The density, mean nearest-neighbour distance and formation energy of 14 crystals of space group C222 were calculated with PBE. The program was the unnamed code. The results are in the table.

| crystal | density (g/cm³) | mean nearest-neighbour distance (Å) | formation energy (eV/atom) |
|---|---|---|---|
| AuHgPb8 | 11.0 | 3.02 | 0.01 |
| CdAuPb8 | 10.5 | 3.02 | 0.02 |
| WMo2Sn6 | 10.1 | 2.91 | 0.30 |
| TaNb2Ge6 | 9.0 | 2.69 | -0.31 |
| AuHgSn8 | 8.2 | 2.93 | 0.00 |
| Zr2Ni2IrRuSi4 | 8.0 | 2.45 | -0.82 |
| ZnPtSn8 | 7.9 | 2.84 | -0.10 |
| ZnNiSn8 | 7.2 | 2.76 | -0.01 |
| ZrHfNb2O8 | 5.8 | 2.06 | -2.90 |
| Al8Cu2AgAu | 5.5 | 2.60 | -0.11 |
| In3Sb2As | 5.4 | 2.76 | -0.15 |
| Ge2Te6C | 4.2 | 2.43 | 0.49 |
| Sn2Te6C | 4.2 | 2.50 | 0.43 |
| ZrTi2VO8 | 4.1 | 1.95 | -2.91 |

Compare Zr2Ni2IrRuSi4 with Ge2Te6C. The mean nearest-neighbour distance is almost equal, 2.45 Å and 2.43 Å. But the density is 8.0 g/cm³ for Zr2Ni2IrRuSi4 and 4.2 g/cm³ for Ge2Te6C. Crystals with a larger mean nearest-neighbour distance mostly have a higher density as well. Compare In3Sb2As and Zr2Ni2IrRuSi4. The mean nearest-neighbour distance is larger for In3Sb2As, 2.76 Å against 2.45 Å. Still, the density of In3Sb2As is lower, 5.4 g/cm³ against 8.0 g/cm³. With PBE, volumes usually come out slightly too large, and densities slightly too low.